# Crystals that contain sulfur: minimum direct gap and density

Each row is one of 17 crystals that contain sulfur. The minimum direct gap and density come from calculations with LDA. The program was GPAW 26.7.0.

```
crystal,structure,minimum direct gap (eV),density (g/cm³)
BeHgS2,P3m1,0.8,6.1
Ba2SO,R-3m,1.8,5.3
Na2SO4,Fddd,5.3,2.8
ZnCu2GeS4,I-42m,0.4,4.6
FeS2,Pa-3,0.3,5.4
Zn2Be2SeS3,P3m1,2.4,4.0
CdPbSeS,R3m,0.8,7.8
LuCuS2,P3m1,1.9,6.9
CdCS3,R-3c,1.4,3.9
ZnCdSeS,R3m,1.1,5.3
Mg2SeS,I-42d,2.9,2.8
SnSeS,P2/m,0.9,5.5
Mg2HgSeS2,P3m1,0.7,4.6
WMoSeS3,P3m1,1.2,7.2
ZnCd2Te2S,I-4m2,0.6,5.8
InAuS2,R-3m,1.0,6.9
HfSO,P2_13,3.4,8.6
```

There is no clear link between minimum direct gap and density in this table.